Values of band gap, volume per atom and density for crystals that contain oxygen

The following 14 crystals that contain oxygen are shown with band gap, volume per atom and density. The calculations used PBE and were run in Quantum ESPRESSO 7.5. Unlike the other values, the mean atomic mass follows directly from the formula.

| crystal | band gap (eV) | volume per atom (Å³) | mean atomic mass (u) | density (g/cm³) |
|---|---|---|---|---|
| ZnBe5O6 (P31m) | 4.952 | 7.770 | 17 | 3.676 |
| LiMoP2O8 (P3) | 0.000 | 15.814 | 24 | 2.562 |
| V2AlO4 (I4_1/amd) | 0.000 | 10.160 | 28 | 4.503 |
| BaSc2B2O7 (R32) | 4.268 | 17.961 | 30 | 2.780 |
| MgZnO2 (Pmc2_1) | 2.062 | 12.245 | 30 | 4.125 |
| YScO3 (R3c) | 4.573 | 13.079 | 36 | 4.618 |
| CdSiO3 (Cm) | 0.000 | 12.559 | 38 | 4.984 |
| NbO2 (C2/m) | 0.000 | 13.763 | 42 | 5.023 |
| YSc3In4O12 (R3) | 2.703 | 12.910 | 44 | 5.628 |
| CaTi2PbSO5 (Amm2) | 1.801 | 15.103 | 46 | 5.003 |
| KLi2AuO2 (P1) | 2.285 | 15.996 | 47 | 4.878 |
| AlBiO3 (R3c) | 2.896 | 11.462 | 57 | 8.228 |
| ZrTiPb2O6 (Cm) | 2.866 | 14.186 | 65 | 7.603 |
| Sr2HfPbO6 (Pmm2) | 0.747 | 15.073 | 66 | 7.237 |

The density is highest for AlBiO3 (8.228 g/cm³) and lowest for LiMoP2O8 (2.562 g/cm³). In general, the higher the density, the higher the mean atomic mass. NbO2 and KLi2AuO2 go against this. The density of NbO2 is higher, 5.023 g/cm³ against 4.878 g/cm³. Yet its mean atomic mass is lower, 42 u against 47 u. The table can be split by whether the crystals contain lead. The 3 that do have a mean density of 6.614 g/cm³. The others have a mean of 4.637 g/cm³.